**Computed formation energy, elastic constant C44 and Debye temperature of selected crystals of three elements**

The following values of the formation energy, elastic constant C44 and Debye temperature refer to 11 crystals of three elements and were obtained from MACE-MPA-0 calculations performed with MACE.

| crystal | structure | formation energy (eV/atom) | C44 (GPa) | elastic Debye temperature (K) |
|---|---|---|---|---|
| Zr5C2N3 | R-3m | −1.4461 | 181 | 699.22 |
| HfAlNi6 | P4/mmm | −0.4874 | 121 | 444.95 |
| NbAl5Rh4 | P4/mmm | −0.9384 | 117 | 479.66 |
| ZrNiGe2 | P4/nmm | −0.5926 | 93 | 402.33 |
| ZrAlCu2 | Heusler | −0.3684 | 78 | 398.25 |
| GaInO3 | R-3 | −1.8354 | 66 | 482.58 |
| Zr6TiTe2 | P-62m | −0.4520 | 56 | 284.58 |
| ZnCo2As | Heusler | −0.0243 | 41 | 275.45 |
| In6P5N | P31m | −0.1456 | 24 | 275.35 |
| Ta3SnSe6 | P6_3/mcm | −0.7292 | 24 | 230.68 |
| Mg2AuAs | Heusler | −0.3969 | 8 | 144.22 |

Taken as a whole, the data suggest that a higher formation energy is usually accompanied by a lower Debye temperature. The tendency does not hold for ZrAlCu2 and Ta3SnSe6. With a formation energy of −0.3684 eV/atom, ZrAlCu2 exceeds Ta3SnSe6 (−0.7292 eV/atom) in this respect, but its Debye temperature of 398.25 K is higher than that of Ta3SnSe6, which is 230.68 K. With −0.0243 eV/atom, ZnCo2As shows the highest formation energy of the set, while GaInO3, with −1.8354 eV/atom, shows the lowest.